Calculated defect formation energy and maximum shift of a host atom of point defects in crystals that contain chlorine

The table below summarises the defect formation energy and maximum shift of a host atom of 20 point defects in crystals that contain chlorine. All values were obtained from MACE-MPA-0 calculations performed in MACE.

```
crystal      crystal structure                                                                      defect  defect formation energy (eV)  max. shift of a host atom (Å)
Cs2Rb2BrCl3               Pmm2  Li interstitial, +0.8% biaxial strain in the (100) plane, cell of 33 atoms                         0.253                           0.91
SmClO                   P4/nmm                                                 O vacancy, cell of 23 atoms                         6.759                           0.05
Cs3RbCl4                  Cmmm                                         Cs-on-Rb antisite, cell of 32 atoms                        -0.074                           0.05
CsKTeCl6                 F-43m                                                Cs vacancy, cell of 35 atoms                         3.949                           0.07
LaCl3                   P6_3/m                                            O interstitial, cell of 25 atoms                         0.242                           0.86
Ca3AsCl3                 Pm-3m                                           Cl interstitial, cell of 29 atoms                        -1.613                           0.78
CsCl                 rock salt                                                Cl vacancy, cell of 31 atoms                        -0.156                           0.11
Ca3PCl3                  Pm-3m                                                 P vacancy, cell of 27 atoms                         4.011                           0.07
Na4BrCl3                  Immm      Br vacancy, −0.75% biaxial strain in the (100) plane, cell of 31 atoms                         3.353                           0.11
CdCl2                        –                                         Cd vacancy, sheet, cell of 35 atoms                        -0.745                           0.17
Ti2BrN2Cl                    –                           Ti vacancy (site 2 of 2), sheet, cell of 23 atoms                         8.058                           0.22
PbCl2                 fluorite                                                Pb vacancy, cell of 23 atoms                         1.087                           0.29
NaLiBrCl                   R3m                                                Br vacancy, cell of 27 atoms                         3.011                           0.38
Cd2HgCl6                     –                          Cl vacancy (next to 3 Cd), sheet, cell of 26 atoms                         2.325                           0.29
MgCdCl4                      –                                         Cd vacancy, sheet, cell of 23 atoms                         4.481                           0.51
LuBi2ClO4               P4/mmm                                           Bi interstitial, cell of 33 atoms                         4.152                           2.44
CsRbCl2O6                  R3m                                  Cl vacancy (site 2 of 2), cell of 29 atoms                         1.511                           1.65
Cs2SnI4BrCl               I4mm                                           Cl interstitial, cell of 37 atoms                         0.109                           0.09
Li6BrClO2               P4/mmm                                 Li vacancy (10-fold site), cell of 29 atoms                         2.852                           0.13
CsClO4                   F-43m                                                 O vacancy, cell of 23 atoms                         0.472                           0.77
```

Within this set, the defect formation energy shows no evident dependence on the maximum shift of a host atom. A mean maximum shift of a host atom of 1.01 Å is obtained for the 5 crystals that contain oxygen, as opposed to 0.33 Å for the rest of the set. Defect energies are given for neutral defects, taking the pure elements as the reservoirs for exchanged atoms.